## Outward shift of the neighbours and maximum shift of a host atom computed for indium vacancies

Below are calculated values of the outward shift of the neighbours and maximum shift of a host atom for 14 indium vacancies, obtained with PBE in VASP 6.6.1.

\begin{tabular}{lrrrr}
\hline
crystal & crystal structure & defect & mean outward shift of neighbours (Å) & max. shift of a host atom (Å) \\
\hline
InCu2Ag3 & P-6m2 & In vacancy, cell of 23 atoms & -0.10 & 0.80 \\
GaIn2BiO6 & R3 & In vacancy (site 1 of 2), cell of 29 atoms & 0.19 & 0.59 \\
Ga2In4As3P3 & Cm & In vacancy (site 4 of 4), cell of 23 atoms & -0.23 & 0.55 \\
In2SbP & P3m1 & In vacancy (next to 3 P and 1 Sb), cell of 35 atoms & -0.20 & 0.53 \\
In3AsPN & P3m1 & In vacancy (next to 1 As and 3 P), cell of 35 atoms & -0.39 & 0.46 \\
Ga3In3As5P & P3m1 & In vacancy (site 3 of 3), cell of 35 atoms & -0.40 & 0.45 \\
InSb & wurtzite & In vacancy, cell of 35 atoms & -0.35 & 0.44 \\
AlGaIn2Sb4 & R3m & In vacancy (site 1 of 2), cell of 31 atoms & -0.39 & 0.40 \\
AlIn3As4 & R3m & In vacancy (site 2 of 3), cell of 31 atoms & -0.29 & 0.37 \\
AlIn5As4P2 & Pm & In vacancy (site 4 of 5), cell of 23 atoms & -0.24 & 0.31 \\
Y2InN3 & Immm & In vacancy, cell of 29 atoms & 0.16 & 0.20 \\
Sc2AlInN4 & Pmmm & In vacancy, cell of 31 atoms & 0.10 & 0.18 \\
Ga3In5N8 & P-4 & In vacancy (site 4 of 4), cell of 31 atoms & 0.17 & 0.17 \\
LaIn3 & Cu3Au type & In vacancy, cell of 31 atoms & -0.02 & 0.04 \\
\hline
\end{tabular}

The outward shift of the neighbours is largest for the In vacancy in GaIn2BiO6 (0.19 Å) and smallest for the In vacancy in Ga3In3As5P (-0.40 Å). Across this set, knowing the outward shift of the neighbours of a crystal says little about its maximum shift of a host atom.